# Young's modulus, maximum zone-centre phonon frequency without LO shift and formation energy of crystals of space group Pmm2: calculated values

We calculated the Young's modulus, maximum zone-centre phonon frequency without LO shift and formation energy of 19 crystals of space group Pmm2 with PET-OMAD-S, running UPET 0.3.1, and the values are set out in the table below. It should be kept in mind that some of these crystals existed only on paper, and calculations of this kind did not establish whether each could be made.

| crystal | Young's modulus (GPa) | max. phonon at Γ, no LO shift (cm⁻¹) | formation energy (eV/atom) |
|---|---|---|---|
| Cd2Hg2Te2SeS | 34.4 | 265.5 | -0.301 |
| CdHgTeS | 35.0 | 237.9 | -0.299 |
| CdAg5Pb2 | 49.0 | 151.5 | 0.053 |
| In4Sb3P | 53.5 | 291.5 | -0.084 |
| AlGaBiAs | 65.3 | 314.9 | -0.085 |
| BaCaAu2Si2 | 69.1 | 349.2 | -0.622 |
| Al6Sb3AsP2 | 81.8 | 402.9 | -0.275 |
| AlAg6Sb | 82.5 | 215.4 | -0.015 |
| Al4SbAs2P | 88.1 | 409.3 | -0.367 |
| HfNbSiGe | 104.1 | 392.2 | -0.458 |
| TaNb3Bi4 | 113.0 | 213.4 | 0.289 |
| HfVSiGe | 117.9 | 355.6 | -0.330 |
| Al3Ga3P5N | 123.7 | 495.8 | -0.415 |
| ZrTa3Si4 | 177.2 | 416.6 | -0.394 |
| Ti2NbAl5 | 177.7 | 351.3 | -0.387 |
| Ti2Al5Mo | 180.0 | 366.4 | -0.329 |
| Ta2NbMoP4 | 280.9 | 409.2 | -0.967 |
| TaNbC2 | 310.1 | 543.1 | -0.258 |
| Ta3VW2N6 | 492.2 | 634.2 | -1.049 |

The Young's modulus ranged from 34.4 GPa for Cd2Hg2Te2SeS to 492.2 GPa for Ta3VW2N6. In most cases, a crystal with a higher maximum zone-centre phonon frequency without LO shift than another also had a higher Young's modulus.

An exception was found in Al4SbAs2P and Ti2NbAl5. Although the maximum zone-centre phonon frequency without LO shift was higher for Al4SbAs2P (409.3 cm⁻¹) than for Ti2NbAl5 (351.3 cm⁻¹), the Young's modulus of Al4SbAs2P was lower: 88.1 GPa against 177.7 GPa. AlGaBiAs and TaNb3Bi4 also ran against the tendency. AlGaBiAs had the higher maximum zone-centre phonon frequency without LO shift, 314.9 cm⁻¹ against 213.4 cm⁻¹, but its Young's modulus was lower, 65.3 GPa compared with 113.0 GPa. For Al4SbAs2P and Ta2NbMoP4, the maximum zone-centre phonon frequency without LO shift was almost the same (409.3 cm⁻¹ and 409.2 cm⁻¹), while the Young's modulus was not (88.1 GPa and 280.9 GPa).